For 7 crystals that contain tungsten, the following table gives the density, mean nearest-neighbour distance and effective electron mass as calculated with r2SCAN in VASP 6.6.1. The formula fixes the mean atomic mass, so this column does not depend on the calculations.

```
crystal          mean atomic mass (u)  density (g/cm³)  mean nearest-neighbour distance (Å)  electron mass (mₑ)
Al3In3WO12 (R3)                  42.2            6.383                                1.915                0.39
WGeO5 (Pm)                       48.1            7.050                                1.844                0.70
WSnO5 (Pmc2_1)                   54.6            5.786                                1.853                1.55
WO3 (P6/mmm)                     58.0            6.388                                1.906                0.28
WO3 (Cmcm)                       58.0            6.874                                1.800                0.38
ZnCd2WN4 (Pc)                    66.3            7.703                                1.991                0.75
BaCaWPbO6 (I-4)                  66.4            7.586                                2.120                0.90
```

ZnCd2WN4 has the highest density in the table, 7.703 g/cm³, and WSnO5 has the lowest, 5.786 g/cm³. On the whole, the density rises with the mean atomic mass, with some exceptions. Compared with WGeO5, WO3 (P6/mmm) has a higher mean atomic mass, 58.0 u against 48.1 u, but a density that is lower, 6.388 g/cm³ against 7.050 g/cm³. Heavier atoms alone would make WO3 (P6/mmm) denser than WGeO5. The larger room they take up, 15.1 Å³ per atom compared with 11.3 Å³, reverses this and makes WO3 (P6/mmm) the less dense of the two.